### Computed Fermi velocity and density of states near the Fermi level across crystals of two elements

So far, 12 crystals of two elements have been calculated with PBEsol+SOC in Elk, and their Fermi velocity and density of states near the Fermi level are listed in the table. The crystal structures used here had been relaxed beforehand with r2SCAN. Unlike the other columns, the mean atomic mass comes from the formula and not from the calculations.

\begin{tabular}{lrrr}
\hline
crystal & mean atomic mass (u) & mean Fermi velocity (×10⁵ m/s) & DOS within 0.2 eV of the Fermi level (states/eV per atom) \\
\hline
FeS (rock salt) & 44.0 & 2.566 & 1.6 \\
Cs3Sr (Cu3Au type) & 121.6 & 3.182 & 1.3 \\
PtW2 (fluorite) & 187.6 & 3.889 & 1.3 \\
Cu2O (antifluorite) & 47.7 & 1.048 & 1.3 \\
K3Sr (Cu3Au type) & 51.2 & 5.202 & 1.1 \\
TiAl (P4/mmm) & 37.4 & 3.583 & 0.9 \\
SrHg (CsCl type) & 144.1 & 5.444 & 0.6 \\
CaHg (CsCl type) & 120.3 & 6.271 & 0.6 \\
InP (rock salt) & 72.9 & 7.202 & 0.5 \\
InC (rock salt) & 63.4 & 7.794 & 0.5 \\
MgAl (P4/mmm) & 25.6 & 11.662 & 0.4 \\
TaAl (P4/mmm) & 104.0 & 5.565 & 0.3 \\
\hline
\end{tabular}

As a rule, a higher density of states near the Fermi level goes along with a lower Fermi velocity in this table. For InC and TaAl, things go the other way: InC leads in density of states near the Fermi level with 0.5 states/eV per atom against 0.3 states/eV per atom, but its Fermi velocity is higher, at 7.794 ×10⁵ m/s compared with 5.565 ×10⁵ m/s. For Fermi velocity, the range runs from 1.048 ×10⁵ m/s for Cu2O up to 11.662 ×10⁵ m/s for MgAl.